## Change in volume per atom and distance to the site's neighbours for a set of point defects in crystals that contain tungsten

Given: the change in volume per atom and distance to the site's neighbours of 21 point defects in crystals that contain tungsten, as calculated with PET-OMat-S in UPET 0.3.1.

<table>
<tr><th>crystal</th><th>crystal structure</th><th>defect</th><th>change in volume (%)</th><th>mean distance to neighbours (Å)</th></tr>
<tr><td>TiWC2</td><td>R-3m</td><td>Cl-doped, cell of 52 atoms</td><td>2.55</td><td>2.5056</td></tr>
<tr><td>Ti3Al2W3C4</td><td>P-3m1</td><td>16.7% Zr</td><td>2.27</td><td>2.3194</td></tr>
<tr><td>Re3W4</td><td>I4mm</td><td>25% Ta</td><td>1.56</td><td>2.7919</td></tr>
<tr><td>Co2Ni2WSi7</td><td>R3m</td><td>14.3% Ga</td><td>1.32</td><td>2.6463</td></tr>
<tr><td>HfW2</td><td>cubic Laves</td><td>Y-doped, cell of 24 atoms</td><td>1.10</td><td>3.2255</td></tr>
<tr><td>W3MoO12</td><td>P4mm</td><td>Ta-doped, cell of 32 atoms</td><td>0.63</td><td>1.9568</td></tr>
<tr><td>ZrAl6W</td><td>C2/m</td><td>2.78% Sn, +1% biaxial strain in the (001) plane</td><td>0.50</td><td>2.9120</td></tr>
<tr><td>TaW2MoN4</td><td>Amm2</td><td>25% C</td><td>0.49</td><td>2.2081</td></tr>
<tr><td>W2Mo5</td><td>C2/m</td><td>Ta-doped, cell of 28 atoms</td><td>0.47</td><td>2.7682</td></tr>
<tr><td>Co3W</td><td>P6_3/mmc</td><td>Ni-doped, cell of 24 atoms</td><td>0.19</td><td>2.5404</td></tr>
<tr><td>WTeO6</td><td>R-3</td><td>V-doped, +1% biaxial strain in the (0001) plane, cell of 32 atoms</td><td>0.17</td><td>1.9091</td></tr>
<tr><td>WSi2</td><td>I4/mmm</td><td>Li-doped, cell of 27 atoms</td><td>0.10</td><td>2.6481</td></tr>
<tr><td>WP</td><td>WC type</td><td>5.56% S</td><td>-0.01</td><td>2.4692</td></tr>
<tr><td>NbWCN</td><td>Pmma</td><td>12.5% Mo</td><td>-0.08</td><td>2.2259</td></tr>
<tr><td>W2B</td><td>I4/mcm</td><td>Ti-doped, cell of 24 atoms</td><td>-0.11</td><td>2.7719</td></tr>
<tr><td>WN</td><td>wurtzite</td><td>5.56% Ti</td><td>-0.17</td><td>2.0370</td></tr>
<tr><td>TiRh2W</td><td>P4/mmm</td><td>25% Mo</td><td>-0.19</td><td>2.7709</td></tr>
<tr><td>ZrW2</td><td>cubic Laves</td><td>25% Sc</td><td>-0.24</td><td>3.2070</td></tr>
<tr><td>WMoO6</td><td>Amm2</td><td>V-doped, cell of 32 atoms</td><td>-0.87</td><td>1.7986</td></tr>
<tr><td>Ir3W</td><td>P6_3/mmc</td><td>Cr-doped, cell of 24 atoms</td><td>-0.93</td><td>2.7330</td></tr>
<tr><td>TaW</td><td>Cmmm</td><td>25% Fe</td><td>-3.58</td><td>2.7759</td></tr>
</table>

No clear link between distance to the site's neighbours and change in volume per atom appears in these data.